# Calculated surface energy, work function and net spin moment per atom for films with (110) faces that contain palladium

The table listed the surface energy, work function and net spin moment per atom of 8 films with (110) faces that contain palladium, calculated with PBEsol in the unnamed plane-wave code.

| crystal | crystal structure | film | surface energy (J/m²) | work function (eV) | net moment per atom (μB) |
|---|---|---|---|---|---|
| Mn2NiPd(110) | P4/mmm | 8.1 Å | 1.88 | 4.63 | 2.176 |
| CoPd(110) | Pmmm | 6.4 Å | 1.91 | 5.17 | 1.102 |
| CoNiPd2(110) | Pmm2 | 8.5 Å | 1.85 | 5.13 | 0.834 |
| Ni3Pd(110) | Pmmm | 8.3 Å | 2.00 | 5.20 | 0.616 |
| NiPd(110) | P4/mmm | 5.7 Å | 2.12 | 5.04 | 0.564 |
| MnFePdSi(110) | F-43m | 8.2 Å | 1.91 | 4.76 | 1.148 |
| MnCoNiPd(110) | Pmm2 | 4.2 Å | 1.98 | 4.89 | 1.660 |
| LiMnPd2(110) | Heusler | 8.5 Å | 1.45 | 4.18 | 1.155 |

No crystal in the table exceeded Mn2NiPd(110) in net spin moment per atom, which came to 2.176 μB, and none fell below NiPd(110), at 0.564 μB. The table showed a tendency for crystals of larger net spin moment per atom to have a smaller work function. An exception was CoPd(110): its net spin moment per atom of 1.102 μB was larger than the 0.564 μB of NiPd(110), yet its work function, 5.17 eV, was larger than that of NiPd(110), 5.04 eV.